The density of states near the Fermi level, work function and mean nearest-neighbour distance were calculated for 14 films with (101) faces. The method is PBEsol. The program is GPAW.

```
crystal         crystal structure                    film  DOS within 0.2 eV of the Fermi level (states/eV per atom)  work function (eV)  mean nearest-neighbour distance (Å)
BaCo2As2(101)              I4/mmm                   3.7 Å                                                      0.992               4.266                                2.472
Ta2Si(101)                 I4/mcm                   9.7 Å                                                      0.833               4.078                                2.568
RbFe2As2(101)              I4/mmm                   7.2 Å                                                      0.793               3.788                                2.527
SrNi2SbAs(101)                  –  8 Å, Sb at the surface                                                      0.751               4.450                                2.472
LaMn2Ge2(101)              I4/mmm                  11.3 Å                                                      0.746               4.537                                2.523
LaCo2As2(101)              I4/mmm                   7.5 Å                                                      0.738               4.343                                2.404
HfTaO4(101)                P4/mmm                   8.6 Å                                                      0.694               3.341                                2.110
FeGe2(101)                 I4/mcm                   3.7 Å                                                      0.683               4.545                                2.396
RhPb2(101)                 I4/mcm                  11.0 Å                                                      0.644               4.114                                2.781
SrCo2P2(101)               I4/mmm                  10.6 Å                                                      0.636               4.466                                2.338
SrNi2Ge2(101)              I4/mmm                   7.7 Å                                                      0.597               4.300                                2.420
SrNi2As2(101)                   –  8 Å, As at the surface                                                      0.591               4.429                                2.432
Al2Cu(101)                 I4/mcm                  11.3 Å                                                      0.382               4.560                                2.497
W3Si4As2(101)                   –  9 Å, As at the surface                                                      0.273               4.626                                2.577
```

In this table, the mean nearest-neighbour distance does not follow the density of states near the Fermi level in any clear way. The mean nearest-neighbour distance ranges from 2.110 Å for HfTaO4(101) to 2.781 Å for RhPb2(101).